Mean nearest-neighbour distance, electron affinity, ionisation energy and band gap of sheets that contain cadmium: calculated values

For 13 sheets that contain cadmium, I calculated the mean nearest-neighbour distance, electron affinity, ionisation energy and band gap with r2SCAN in VASP 6.6.1. The results are in the table below.

```
crystal       mean nearest-neighbour distance (Å)  electron affinity (eV)  ionisation energy (eV)  band gap (eV)
CdPO3                                        1.71                   5.827                     7.8          2.010
CdMoSO6                                      1.74                   5.813                     9.1          3.323
CdF2                                         2.26                   4.566                     9.1          4.572
CdPSe3                                       2.35                   4.726                     6.1          1.393
Cd3SiPb2Cl18                                 2.47                   6.222                     8.1          1.830
CdGeBr6                                      2.54                   5.396                     7.3          1.917
Zn3CdBr8                                     2.65                   3.351                     7.4          4.070
CdCl2                                        2.65                   3.739                     8.4          4.650
Cd2Br3Cl                                     2.74                   3.684                     7.7          3.981
Cd2I2BrCl                                    2.81                   3.738                     6.7          2.978
CdBi2Se4                                     2.85                   4.928                     6.0          1.113
Cd2I3Cl                                      2.88                   3.944                     6.7          2.730
CdBi2Te4                                     3.05                   4.383                     5.5          1.082
```

- The mean nearest-neighbour distance and the ionisation energy tend to move in opposite directions: crystals with a larger mean nearest-neighbour distance mostly show a lower ionisation energy.
- This does not hold for Cd2Br3Cl and CdPSe3. The mean nearest-neighbour distance of Cd2Br3Cl is larger, at 2.74 Å against 2.35 Å, but its ionisation energy is higher, at 7.7 eV against 6.1 eV.
- The mean nearest-neighbour distance is largest for CdBi2Te4 and smallest for CdPO3, at 3.05 Å and 1.71 Å.